The minimum direct gaps of 12 crystals of space group R3m, calculated at the r2SCAN+rVV10 level with VASP 6.6.1, are listed in the table. The crystal structures were not relaxed in these calculations but taken from a prior relaxation with r2SCAN. Unlike the other quantities, the mean atomic mass is fixed by the chemical formula and requires no calculation.

| crystal | mean atomic mass (u) | minimum direct gap (eV) |
|---|---|---|
| InAlSb2 | 96.33 | 0.831 |
| Cs3RbLi2In2I12 | 112.53 | 1.441 |
| Zn3Cd2SeS4 | 62.82 | 1.685 |
| MgCdSe2 | 73.66 | 1.799 |
| MgZnTe2 | 86.22 | 1.833 |
| AlB4P4N | 20.81 | 2.268 |
| ZnS | 48.72 | 2.708 |
| Cs3RbLi2In2Br12 | 84.33 | 2.730 |
| MgZnS2 | 38.45 | 2.990 |
| Cs3RbLi2In2Cl12 | 57.66 | 3.970 |
| NaCNO | 16.25 | 5.083 |
| Cs3RbLi2In2F12 | 47.78 | 6.256 |

As a general tendency, crystals whose mean atomic mass is higher have a smaller minimum direct gap. This tendency is not followed by Cs3RbLi2In2Cl12 and AlB4P4N. Although the mean atomic mass of Cs3RbLi2In2Cl12 is higher (57.66 u against 20.81 u), its minimum direct gap of 3.970 eV is larger than the 2.268 eV of AlB4P4N. For the series Cs3RbLi2In2F12 6.256 eV, Cs3RbLi2In2Cl12 3.970 eV, Cs3RbLi2In2Br12 2.730 eV, Cs3RbLi2In2I12 1.441 eV, obtained by moving one element down its group, each step is accompanied by a decrease in minimum direct gap.